We report calculated ionisation energy, minimum direct gap and electron affinity for 6 films that contain silicon. Calculations used PBE+D3(BJ) in VASP. Crystal structures were relaxed beforehand with LDA.

```
crystal         crystal structure              film  ionisation energy (eV)  minimum direct gap (eV)  electron affinity (eV)
Si2GeN4(010)               P2_1/m             7.4 Å                   5.751                      1.1                     4.7
SiGe2C(11-20)                 R3m             3.5 Å                   4.843                      1.0                     4.1
SiGeSn2(11-20)                R3m   8.4 Å, H-capped                   4.479                      1.0                     3.7
SiGe3(10-10)               P6_3mc  10.2 Å, H-capped                   4.394                      0.8                     3.6
SiC(110)              zinc blende   4.6 Å, H-capped                   5.241                      2.9                     2.6
MgSiO3(10-11)                 R-3            11.7 Å                   5.503                      3.4                     2.1
```

In most cases the minimum direct gap is larger where the ionisation energy is higher. Compared with SiC(110), Si2GeN4(010) has a higher ionisation energy (5.751 eV against 5.241 eV), while its minimum direct gap is smaller (1.1 eV against 2.9 eV). The ionisation energy ranges from 4.394 eV for SiGe3(10-10) to 5.751 eV for Si2GeN4(010).